Crystals of space group P3m1: volume per atom, density and Fermi velocity

Using SIESTA with LDA, we computed the volume per atom, density and Fermi velocity of 10 crystals of space group P3m1. The table gives the values.

```
crystal	volume per atom (Å³)	density (g/cm³)	mean Fermi velocity (×10⁵ m/s)
CdGeSe	21.8	6.707	7.160
GaInSbP	26.7	5.250	3.531
NiCuRu	11.6	10.654	3.168
TaVCN	9.7	11.025	2.996
ZrTeSe	26.3	6.270	4.201
InNiSn	18.8	8.594	7.043
AgRh	14.7	11.919	3.454
TiTeSe	22.6	6.227	3.727
NbRuN2	12.1	7.616	5.117
TaAsI	22.7	9.348	4.205
```

The density was highest for AgRh (11.919 g/cm³) and lowest for GaInSbP (5.250 g/cm³). Crystals with a higher density mostly had a smaller volume per atom, though not in every case. AgRh and NiCuRu went against the tendency. The density was higher for AgRh (11.919 g/cm³) than for NiCuRu (10.654 g/cm³), while the volume per atom of AgRh (14.7 Å³) was larger than that of NiCuRu (11.6 Å³). Heavier atoms on average (105.39 u for AgRh, 74.44 u for NiCuRu) explained why AgRh was denser than NiCuRu even with a larger volume per atom. For the 3 crystals that contain selenium, the mean density came to 6.401 g/cm³, compared with 9.201 g/cm³ for the others.